## Calculated minimum direct gap and volume per atom of crystals of four elements

Below are 10 crystals of four elements. Their minimum direct gap and volume per atom were calculated using PBEsol as implemented in VASP.

| crystal | minimum direct gap (eV) | volume per atom (Å³) |
|---|---|---|
| NbAu3Te3Se (R3m) | 1.2 | 28.870 |
| K2Li2I2O (I4/mmm) | 2.8 | 28.673 |
| NaZnHI2 (Pmmm) | 1.1 | 23.827 |
| TaNb2PO10 (P4mm) | 0.5 | 16.554 |
| CsMo2BO8 (P-3m1) | 3.5 | 16.425 |
| BiSbN2O (Cc) | 0.7 | 15.903 |
| CsNb2BiO7 (P4/mmm) | 2.0 | 15.393 |
| SrSn2PbO6 (P-6m2) | 2.5 | 15.015 |
| NaTiCuN2 (P-4m2) | 1.4 | 13.775 |
| ScCuW2O8 (P2) | 1.0 | 11.298 |

The largest volume per atom belongs to NbAu3Te3Se (28.870 Å³), the smallest volume per atom to ScCuW2O8 (11.298 Å³). Across these crystals, the minimum direct gap shows no clear trend with the volume per atom. For NbAu3Te3Se and K2Li2I2O the volume per atom is almost equal (28.870 Å³, 28.673 Å³), whereas the minimum direct gap is 1.2 eV for one and 2.8 eV for the other. Bear in mind that some of these crystals exist only on paper, and calculations of this kind do not tell us which can be made.